This table collects calculated distance to the site's neighbours, change in volume per atom and density of states near the Fermi level for 10 point defects in crystals that contain tin, obtained with rSCAN as implemented in VASP.

| crystal | crystal structure | defect | mean distance to neighbours (Å) | change in volume (%) | DOS within 0.4 eV of the Fermi level (states/eV per atom) |
|---|---|---|---|---|---|
| LaSn3 | Cu3Au type | Sb-doped, cell of 32 atoms | 3.4039 | 0.079 | 0.549 |
| Cd6SnSb | P4/mmm | 16.7% Pb | 3.2777 | 3.967 | 0.421 |
| PtSn | NiAs type | Au-doped, cell of 32 atoms | 2.8025 | 0.713 | 0.347 |
| AuSn | NiAs type | 25% Pd | 2.7752 | -4.011 | 0.339 |
| Ge4Sn | I-4m2 | 12.5% Sb | 2.7719 | 7.345 | 0.293 |
| Cu5AgSn2 | Pmm2 | 25% Ga | 2.7432 | -2.915 | 0.247 |
| Ir5Sn7 | I4mm | 14.3% Sb | 2.9919 | 0.559 | 0.233 |
| GeSnPb2 | R3m | 14.3% Sb | 3.0015 | 1.902 | 0.201 |
| Si2Ge5Sn | P3m1 | Sb-doped, cell of 32 atoms | 2.6385 | 0.278 | 0.175 |
| Si2Ge3Sn5 | Cm | 16.7% Al | 2.5787 | 0.226 | 0.150 |

Among these crystals, the largest distance to the site's neighbours belongs to Sb-doped LaSn3, at 3.4039 Å, and the smallest to Si2Ge3Sn5 with 16.7% Al, at 2.5787 Å. There is a tendency for the density of states near the Fermi level to be higher where the distance to the site's neighbours is larger. For GeSnPb2 with 14.3% Sb and AuSn with 25% Pd, the tendency is reversed. Although GeSnPb2 with 14.3% Sb has the larger distance to the site's neighbours (3.0015 Å against 2.7752 Å), its density of states near the Fermi level of 0.201 states/eV per atom is lower than that of AuSn with 25% Pd, 0.339 states/eV per atom. In the data for Ir5Sn7 with 14.3% Sb and Ge4Sn with 12.5% Sb, too, the tendency does not hold. The distance to the site's neighbours is larger for Ir5Sn7 with 14.3% Sb (2.9919 Å) than for Ge4Sn with 12.5% Sb (2.7719 Å), yet the density of states near the Fermi level of Ir5Sn7 with 14.3% Sb is lower, with 0.233 states/eV per atom against 0.293 states/eV per atom. Averaged over the 4 crystals that contain germanium, the distance to the site's neighbours is 2.7477 Å, compared with 2.9991 Å for the rest.